The electron affinity, band gap and surface energy shown here for 8 films that contain cadmium were obtained by calculation, with LDA as the method and Quantum ESPRESSO 7.5 as the program.

| crystal | crystal structure | film | electron affinity (eV) | band gap (eV) | surface energy (J/m²) |
|---|---|---|---|---|---|
| MgCdTe2(11-20) | P3m1 | 4.5 Å | 3.43 | 2.537 | 0.3 |
| CdHgAsI(11-20) | R3m | 8.9 Å | 4.07 | 1.127 | 0.2 |
| CdSe(10-10) | wurtzite | 3.7 Å | 4.09 | 1.621 | 0.3 |
| CdSb(010) | Pbca | 8.2 Å | 4.12 | 0.545 | 0.5 |
| Zn4CdSe5(100) | I-4m2 | 8.0 Å | 4.18 | 1.578 | 0.5 |
| Zn2CdSe3(11-20) | P3m1 | 8.1 Å | 4.24 | 1.607 | 0.4 |
| ZnCd2SeS2(010) | Cm | 8.0 Å | 4.36 | 1.646 | 0.5 |
| CdSnO3(0001) | R-3 | 9.9 Å | 5.00 | 1.734 | 0.7 |

No crystal in the table exceeds CdSnO3(0001) in electron affinity, which reaches 5.00 eV there, and none falls below MgCdTe2(11-20), at 3.43 eV. If we compare the electron affinity with the surface energy, we find that the two rise together for the most part.

The tendency does not always hold. For Zn2CdSe3(11-20) the electron affinity is 4.24 eV, for CdSb(010) it is 4.12 eV. The surface energy of Zn2CdSe3(11-20) is 0.4 J/m², which is lower than the 0.5 J/m² of CdSb(010). CdSe(10-10) and CdSb(010) have nearly the same electron affinity, 4.09 eV and 4.12 eV, yet their surface energies differ clearly: 0.3 J/m² against 0.5 J/m².